The table below lists mean nearest-neighbour distance, longitudinal speed of sound, Young's modulus and bulk modulus for 10 crystals that contain selenium. All values were calculated at the PET-MAD-S 1.6 level with UPET 0.3.1.

```
crystal,mean nearest-neighbour distance (Å),longitudinal speed of sound (km/s),Young's modulus (GPa),bulk modulus (GPa)
ZnCu2SnSe2S2 (Fmm2),2.355,4.458,72,66.01
CdSnSeS (P4/mmm),2.857,4.012,72,59.61
Cd2PbSe3 (P-3m1),2.885,3.581,70,59.34
Mg3Be2Se4S (I-4m2),2.390,5.293,70,58.26
Zn3Hg5Se4S4 (Cm),2.498,3.392,47,54.73
Zn3HgTeSe3 (Cm),2.512,3.642,57,52.54
Cd4Se3S (P-43m),2.597,3.656,42,51.09
GaIn2Te2Se (Immm),2.935,3.326,55,42.87
HgAl2Se4 (I-4),2.443,3.585,55,37.67
Cs2SeBrF6 (Fm-3m),2.302,2.373,11,17.18
```

In general, the Young's modulus is higher where the bulk modulus is higher. The relation is a tendency, not a rule. Cd4Se3S and HgAl2Se4 do not follow this tendency. Cd4Se3S has the higher bulk modulus (51.09 GPa against 37.67 GPa), but its Young's modulus (42 GPa) is lower than that of HgAl2Se4 (55 GPa). In this table the bulk modulus is highest for ZnCu2SnSe2S2 and lowest for Cs2SeBrF6, with values of 66.01 GPa and 17.18 GPa.